# Electron affinity and band gap of films with (110) faces that contain phosphorus from calculation

We calculated the electron affinity and band gap of 8 films with (110) faces that contain phosphorus with PBEsol as implemented in VASP 6.6.1, and the table that follows reports the values obtained.

| crystal | crystal structure | film | electron affinity (eV) | band gap (eV) |
|---|---|---|---|---|
| Be5Sn5As4P6(110) | – | 10 Å, As at the surface | 4.7 | 0.2 |
| GaB3P4C8(110) | – | 11 Å, Ga at the surface | 4.7 | 0.2 |
| BeSnP2(110) | I-42d | 3.8 Å | 4.5 | 1.0 |
| Al3P2N(110) | – | 12 Å, N at the surface | 4.3 | 0.5 |
| GaP(110) | zinc blende | 7.7 Å | 4.2 | 1.1 |
| In5Sb2P3(110) | – | 10 Å, Sb at the surface | 4.0 | 0.2 |
| AlInP2(110) | Pmc2_1 | 10.4 Å | 4.0 | 1.5 |
| Ga2InP3(110) | Cmc2_1 | 7.7 Å | 3.8 | 1.8 |

If only the 3 crystals that contain indium are considered, the average electron affinity is 3.9 eV, whereas the other crystals give an average of 4.5 eV. The band gap and the electron affinity broadly move in opposite directions, so that crystals whose band gap is larger usually have a smaller electron affinity. An exception to the trend appears when BeSnP2(110) is compared with In5Sb2P3(110). The band gap of BeSnP2(110), 1.0 eV, is larger than that of In5Sb2P3(110), 0.2 eV, and still its electron affinity is larger, 4.5 eV against 4.0 eV.